# Calculated work function and density of states near the Fermi level for films with (100) faces

For 10 films with (100) faces, the work function and density of states near the Fermi level were calculated with AM05 using SIESTA, and the results are collected in the table below. Structural relaxation was done beforehand, with PBEsol.

| crystal | crystal structure | film | work function (eV) | DOS within 0.2 eV of the Fermi level (states/eV per atom) |
|---|---|---|---|---|
| HfTiN(100) | Pmn2_1 | 4.7 Å | 2.918 | 0.996 |
| RbMnTe2(100) | I-4m2 | 4.3 Å | 4.222 | 0.301 |
| YRu2P2(100) | I4/mmm | 8.0 Å | 3.928 | 0.558 |
| NbMo(100) | Cmmm | 6.4 Å | 3.188 | 1.875 |
| Ti2Pd(100) | I4/mmm | 6.2 Å | 3.110 | 1.161 |
| BaPtSi3(100) | I4mm | 6.6 Å | 3.340 | 0.502 |
| YAlSi(100) | Cmcm | 4.0 Å | 3.155 | 0.469 |
| NiPdSi2(100) | Pmn2_1 | 8.5 Å | 4.579 | 0.411 |
| LuNi2B2C(100) | I4/mmm | 6.9 Å | 3.982 | 0.500 |
| LaFeGe3(100) | I4mm | 8.6 Å | 3.661 | 0.690 |

As the density of states near the Fermi level becomes higher, the work function mostly becomes smaller, with some exceptions. YRu2P2(100) and YAlSi(100) go against this tendency. The density of states near the Fermi level is higher for YRu2P2(100) (0.558 states/eV per atom) than for YAlSi(100) (0.469 states/eV per atom), whereas the work function of YRu2P2(100), 3.928 eV, is larger than that of YAlSi(100), 3.155 eV. A further exception is NbMo(100) compared with HfTiN(100): NbMo(100) has the higher density of states near the Fermi level (1.875 states/eV per atom against 0.996 states/eV per atom), yet its work function is larger (3.188 eV against 2.918 eV). The mean density of states near the Fermi level is 0.461 states/eV per atom among the 3 crystals that contain silicon and 0.869 states/eV per atom among the remainder.